Crystals that contain tin and their calculated Poisson's ratio and elastic constant C44

Calculations with MACE-MPA-0 in MACE provide the Poisson's ratio and elastic constant C44 of the 9 crystals that contain tin compiled below. The column for mean atomic mass is derived from the formula and does not depend on the calculations.

| crystal | structure | mean atomic mass (u) | Poisson's ratio | C44 (GPa) |
|---|---|---|---|---|
| Si9Sn | R3m | 37 | 0.286 | 33.67 |
| NbSn3S8 | R-3m | 59 | 0.269 | 17.56 |
| Lu2Sn2O7 | Fd-3m | 64 | 0.279 | 94.88 |
| Sn2PbO4 | P4_2/mbc | 73 | 0.354 | 18.27 |
| Ge9Sn | R3m | 77 | 0.281 | 31.01 |
| YNbNi2Sn2 | R3m | 89 | 0.280 | 61.57 |
| Ge5Sn3 | P-43m | 90 | 0.321 | 27.97 |
| YSn3 | Cu3Au type | 111 | 0.364 | 27.83 |
| PtSnPbC | P3m1 | 133 | 0.380 | 7.64 |

A higher Poisson's ratio generally goes with a higher mean atomic mass in this set. Si9Sn and Lu2Sn2O7 depart from this tendency. Si9Sn has the higher Poisson's ratio (0.286 against 0.279), yet its mean atomic mass (37 u) is lower than that of Lu2Sn2O7 (64 u). A similar departure occurs for Sn2PbO4 and YNbNi2Sn2. Although Sn2PbO4 has the higher Poisson's ratio (0.354, compared with 0.280 for YNbNi2Sn2), the mean atomic mass of Sn2PbO4 is lower, at 73 u against 89 u. The lowest Poisson's ratio in the table is that of NbSn3S8 (0.269), and the highest Poisson's ratio is that of PtSnPbC (0.380).